**Computed surface energy and mean nearest-neighbour distance of films that contain gold**

Calculated with PET-MAD-S 1.6 in UPET, the surface energy and mean nearest-neighbour distance of 13 films that contain gold are collected in the table below.

```
crystal          crystal structure    film  surface energy (J/m²)  mean nearest-neighbour distance (Å)
InAuTe2(11-20)                P3m1   9.1 Å                  0.158                               2.7230
CdAuSn2(10-10)               P-3m1   3.9 Å                  0.454                               2.7873
Na2Au3(100)                   Immm   7.1 Å                  0.686                               2.8161
AuSn(10-10)              NiAs type  15.3 Å                  0.691                               2.8091
AuPd2Sn2(11-20)               P3m1   8.9 Å                  0.908                               2.6846
Au3Pd(100)                    C2/m   9.4 Å                  1.094                               2.8466
ZrAu2(110)                  I4/mmm  10.0 Å                  1.343                               2.8765
AuPd(110)                   P4/mmm  10.0 Å                  1.361                               2.7999
AuPt(10-10)                   R-3m   6.5 Å                  1.400                               2.7339
LuZrAu4(100)                  C2/m  17.8 Å                  1.455                               2.8977
TiAu4(100)                    I4/m  12.9 Å                  1.630                               2.7902
Hf2Au(110)                  I4/mmm  11.3 Å                  2.092                               2.9107
Nb8Au(100)                  I4/mmm   4.8 Å                  2.905                               2.7089
```

No clear relation between mean nearest-neighbour distance and surface energy can be seen in this table. The largest mean nearest-neighbour distance in the table belongs to Hf2Au(110) (2.9107 Å), the smallest to AuPd2Sn2(11-20) (2.6846 Å). With almost equal mean nearest-neighbour distance (2.7873 Å for CdAuSn2(10-10), 2.7902 Å for TiAu4(100)), the two still differ clearly in surface energy: 0.454 J/m² and 1.630 J/m².